A look at density and longitudinal speed of sound in crystals that contain arsenic

Calculations with GFN1-xTB, run in tblite, supplied the density and longitudinal speed of sound of the 14 crystals that contain arsenic collected in the table below.

```
crystal         structure  density (g/cm³)  longitudinal speed of sound (km/s)
Al4AsP3             I-42m             2.67                                 6.6
Al6Ga4In2As3P9         P1             3.60                                 5.5
Al2Ga4As3P3            Cm             3.99                                 5.1
Ga2In2AsP3           Cmm2             4.60                                 4.8
AlGa5As4P2             P1             4.41                                 4.7
Ga5BAs6              P3m1             5.05                                 4.5
Ga3SbAs2P2             Cm             5.13                                 4.5
AlGa4As5            I-4m2             4.80                                 4.4
In2AsP               P3m1             5.11                                 4.1
In2AsP             Pmn2_1             5.11                                 4.1
AlGaInAs3              Cm             5.13                                 4.1
In5As3P2             Imm2             5.22                                 4.0
In4As3P              Cmm2             5.36                                 3.8
In3TlAs3P            Amm2             5.90                                 3.6
```

The density and the longitudinal speed of sound tend to pull in opposite directions: where the density is higher, the longitudinal speed of sound is usually lower. Ga3SbAs2P2 and In2AsP (P3m1) go against the tendency: Ga3SbAs2P2 has the higher density of the two (5.13 g/cm³ against 5.11 g/cm³), while its longitudinal speed of sound is higher (4.5 km/s against 4.1 km/s).

A mean longitudinal speed of sound of 5.1 km/s for the 6 crystals that contain aluminium stands against 4.2 km/s for all the others. The highest longitudinal speed of sound in the table belongs to Al4AsP3, at 6.6 km/s, while In3TlAs3P sits at the other end with 3.6 km/s.